Here we look at 16 crystals of three elements. Their minimum optical phonon frequency, density and formation energy were calculated with PBE, using VASP, and are collected in the table.

| crystal | structure | min. optical phonon at Γ (cm⁻¹) | density (g/cm³) | formation energy (eV/atom) |
|---|---|---|---|---|
| Mg2AsCl | R3m | 57 | 2.412 | -0.82 |
| NaAg3Cl4 | P-43m | 19 | 3.581 | -0.80 |
| Sc3GaC | Pm-3m | 130 | 3.992 | -0.70 |
| LiTe2O6 | Fd-3m | -172 | 4.173 | -0.99 |
| YTiSi | P4/nmm | 127 | 4.431 | -0.68 |
| Al4GaN5 | C2/m | 178 | 4.731 | -0.97 |
| In3AsP2 | I-4m2 | 55 | 4.850 | -0.23 |
| CuAgBr2 | R3m | 22 | 5.096 | -0.36 |
| In5As4P | R3m | 31 | 5.184 | -0.23 |
| Sn3SeS2 | P-3m1 | -46 | 5.330 | -0.41 |
| In2PN | P3m1 | 61 | 5.431 | 0.10 |
| ZrGeO4 | Pmn2_1 | 111 | 5.519 | -2.45 |
| LiTaO3 | Amm2 | -152 | 6.229 | -2.64 |
| NaTaO3 | Pnma | 54 | 6.896 | -2.67 |
| HfSiO4 | P-42_1m | 93 | 7.284 | -2.93 |
| WSiO4 | P-42_1m | -144 | 7.977 | -2.07 |

The minimum optical phonon frequency does not follow the density in any clear way for these crystals.

Look at the phonon frequencies listed in the table. Any value printed with a minus sign is really an imaginary frequency, and its presence means the structure is not stable in the form given.